**Exercise on germanium-doped crystals: change in volume per atom and substitution energy**

The table below lists the change in volume per atom and substitution energy of 9 germanium-doped crystals, all calculated with SevenNet-l3i5 in SevenNet.

```
crystal    crystal structure                                                             defect  change in volume (%)  substitution energy (eV)
TiPt3Si4                  Pm                                         Ge-doped, cell of 32 atoms                   0.8                       0.2
NaBi2            cubic Laves                                         Ge-doped, cell of 24 atoms                  −2.6                       0.1
VAl3                  I4/mmm                                         Ge-doped, cell of 36 atoms                   0.0                       0.1
Cu2ZnSnS4                I-4                                         Ge-doped, cell of 32 atoms                  −1.7                       0.1
ZnSnP2                 P-4m2                                         Ge-doped, cell of 32 atoms                   0.8                       0.7
AlGaSbAs                Pmm2  Ge-doped, −3% biaxial strain in the (001) plane, cell of 32 atoms                  −0.8                       0.1
ScAlGa2N4              P-42m                                         Ge-doped, cell of 32 atoms                   0.7                       2.7
BaCu6As2              P4/mmm                                         Ge-doped, cell of 36 atoms                   0.0                       0.5
TiAl6Mo               P4/mmm                                         Ge-doped, cell of 32 atoms                   0.1                       0.3
```

In most cases, the crystal with the larger change in volume per atom also has the higher substitution energy. Ge-doped TiPt3Si4 and Ge-doped BaCu6As2 go against this. The change in volume per atom is larger for Ge-doped TiPt3Si4 (0.8 %) than for Ge-doped BaCu6As2 (0.0 %), whereas the substitution energy of Ge-doped TiPt3Si4, 0.2 eV, is lower than that of Ge-doped BaCu6As2, 0.5 eV. The defect energies are for neutral defects, with atoms exchanged with the pure elements.